Table: mean nearest-neighbour distance and band gap for crystals of three elements

This page gives calculated mean nearest-neighbour distance and band gap for 8 crystals of three elements. The calculations were done in GPAW at the LDA level. Unlike the other columns, the mean atomic mass needs no calculation beyond the formula.

| crystal | structure | mean atomic mass (u) | mean nearest-neighbour distance (Å) | band gap (eV) |
|---|---|---|---|---|
| HgSnS2 | P-4m2 | 95.9 | 2.5864 | 0.00 |
| KSnSb | P6_3mc | 93.2 | 3.0568 | 0.24 |
| Sc3TlB | Pm-3m | 70.0 | 2.4764 | 0.00 |
| Ga4As3P | P3m1 | 66.8 | 2.4042 | 0.66 |
| Zn5HgS6 | P3m1 | 60.0 | 2.3003 | 0.92 |
| AlIn2P3 | P3m1 | 58.3 | 2.4300 | 1.20 |
| Fe3OsC4 | R3 | 50.7 | 1.8801 | 0.16 |
| ZnSnO3 | R3c | 46.4 | 1.9726 | 1.54 |

There is a rough trend that the band gap is smaller where the mean atomic mass is higher. Ga4As3P and Fe3OsC4 go the other way. Although the mean atomic mass of Ga4As3P (66.8 u) is higher than that of Fe3OsC4 (50.7 u), the band gap of Ga4As3P (0.66 eV) is larger than that of Fe3OsC4 (0.16 eV). Measured band gaps are usually larger than those from LDA.